Below are the elastic constant C12, elastic constant C44 and volume per atom of 6 crystals of three elements. All values come from PBEsol calculations run in VASP.

```json
[
  {"crystal": "MnFe2Co (P3m1)", "C12 (GPa)": 211, "C44 (GPa)": 165.3, "volume per atom (Å³)": 9.9},
  {"crystal": "AlFe2W (Heusler)", "C12 (GPa)": 242, "C44 (GPa)": 138.8, "volume per atom (Å³)": 12.2},
  {"crystal": "Sr6TiO8 (Fm-3m)", "C12 (GPa)": 52, "C44 (GPa)": 56.6, "volume per atom (Å³)": 16.6},
  {"crystal": "CdNi3C (Pm-3m)", "C12 (GPa)": 139, "C44 (GPa)": 54.3, "volume per atom (Å³)": 11.1},
  {"crystal": "BeHgS2 (P-4m2)", "C12 (GPa)": 38, "C44 (GPa)": 40.9, "volume per atom (Å³)": 19.1},
  {"crystal": "PdSbS (P2_13)", "C12 (GPa)": 72, "C44 (GPa)": 32.1, "volume per atom (Å³)": 19.5}
]
```

- Of all the crystals listed, PdSbS has the largest volume per atom at 19.5 Å³, while MnFe2Co has the smallest at 9.9 Å³.
- There is a tendency for a larger volume per atom to come with a lower elastic constant C44, with some exceptions.
- For AlFe2W against CdNi3C it works the other way: the larger volume per atom belongs to AlFe2W (12.2 Å³ against 11.1 Å³), but the elastic constant C44 of AlFe2W is higher (138.8 GPa against 54.3 GPa).